# Calculated band gaps of crystals that contain caesium

The table lists the band gaps of 13 crystals that contain caesium, calculated with revPBE in Quantum ESPRESSO 7.5. Before these calculations, the structures were relaxed with PBE, which is a different method. The mean atomic mass follows from the formula alone and does not come from the calculations.

```
crystal,mean atomic mass (u),band gap (eV)
CsNaAu2 (P4/mmm),137,0.0
CsGeBr3 (R3m),89,1.5
CsInCl2 (Cmcm),80,2.1
Cs4SnO4 (C2/c),79,2.5
Cs2AuPtF6 (Fm-3m),77,0.0
Cs2AuPtO6 (Fm-3m),75,0.0
CsCuCl2 (Cmcm),67,2.0
Cs2AuPtH6 (Fm-3m),66,0.0
CsMgCl3 (P6_3/mmc),53,5.4
Cs2NiF6 (Fm-3m),49,1.6
CsKINO8 (I-4m2),37,0.0
CsK2ScV2O8 (P-3m1),35,3.1
CsKBrNO8 (I-4m2),33,0.0
```

We find no clear link between the mean atomic mass and the band gap in this set.

Calculated band gaps at the revPBE level are usually smaller than measured band gaps.